Here we compare 9 oxygen interstitials in crystals that contain ruthenium in terms of their defect formation energy and maximum shift of a host atom. The values were computed with PBEsol, using VASP 6.6.1.

```
crystal  crystal structure                            defect  defect formation energy (eV)  max. shift of a host atom (Å)
Al3CuRu               I4mm  O interstitial, cell of 26 atoms                          -2.4                          0.545
TaRu3           Cu3Au type  O interstitial, cell of 33 atoms                          -1.5                          0.178
RuC2                  Pmmn  O interstitial, cell of 25 atoms                          -0.6                          0.505
Al2Ru                 Fddd  O interstitial, cell of 25 atoms                          -0.5                          0.317
ZnRu2Ge             P4/mmm  O interstitial, cell of 33 atoms                          -0.2                          0.458
RuAs2                 Pnnm  O interstitial, cell of 25 atoms                           0.4                          0.277
RuTe2                 Pa-3  O interstitial, cell of 25 atoms                           0.7                          0.595
RhRu                  R-3m  O interstitial, cell of 33 atoms                           1.4                          0.175
Ir3RuO8               Immm  O interstitial, cell of 25 atoms                           3.3                          0.656
```

The defect formation energy is highest for the O interstitial in Ir3RuO8 (3.3 eV) and lowest for the O interstitial in Al3CuRu (-2.4 eV). No clear connection between the defect formation energy and the maximum shift of a host atom emerges from these data. Defect energies are for neutral defects, with atoms exchanged with the pure elements.